**Crystals that contain palladium: density of states near the Fermi level, mean nearest-neighbour distance and formation energy**

This table gives density of states near the Fermi level, mean nearest-neighbour distance and formation energy for 13 crystals that contain palladium. None of these values are measured. They come from optB88-vdW calculations carried out in SIESTA 5.4.2. Keep in mind that the mean atomic mass is taken from the formula and is not an outcome of the calculations.

```
crystal	DOS within 0.2 eV of the Fermi level (states/eV per atom)	mean nearest-neighbour distance (Å)	mean atomic mass (u)	formation energy (eV/atom)
LiMgPdSn (F-43m)	0.277	2.8302	64.1	-0.5856
Ni3Pd2PtSi3 (Pm)	0.246	2.3644	74.3	-0.4937
NiPdSi2 (Pmn2_1)	0.312	2.3708	55.3	-0.3769
Cd2Pd (I4/mmm)	0.352	2.8344	110.4	-0.3099
Ag2Pd3Sn (C2/m)	0.347	2.7931	109.0	-0.2674
NiPdIrSi6 (Imm2)	0.217	2.4114	58.4	-0.2488
CoNiPdSi6 (Imm2)	0.250	2.3733	43.6	-0.2281
NiPdRuSi6 (Imm2)	0.264	2.4065	48.3	-0.1958
Ni3Pd3Sn2 (Pmm2)	0.606	2.6592	91.6	-0.1927
PdPtTe2 (R3m)	0.552	2.6767	139.2	-0.1883
PdPtSe2 (R3m)	0.608	2.5032	114.9	-0.1715
PdPb2 (I4/mmm)	0.625	3.0056	173.6	-0.1453
CoNiPd2 (Cm)	1.243	2.5405	82.6	0.0595
```

Crystals with a higher mean atomic mass mostly have a larger mean nearest-neighbour distance as well, though this is a tendency and not a strict rule. PdPtSe2 and LiMgPdSn go against this trend. PdPtSe2 has the higher mean atomic mass of the two (114.9 u against 64.1 u), yet its mean nearest-neighbour distance (2.5032 Å) is smaller than that of LiMgPdSn (2.8302 Å). PdPb2 has the largest mean nearest-neighbour distance in the table (3.0056 Å), and Ni3Pd2PtSi3 the smallest (2.3644 Å). Whether all of these crystals can be made is not something these calculations show, and some of them exist only on paper.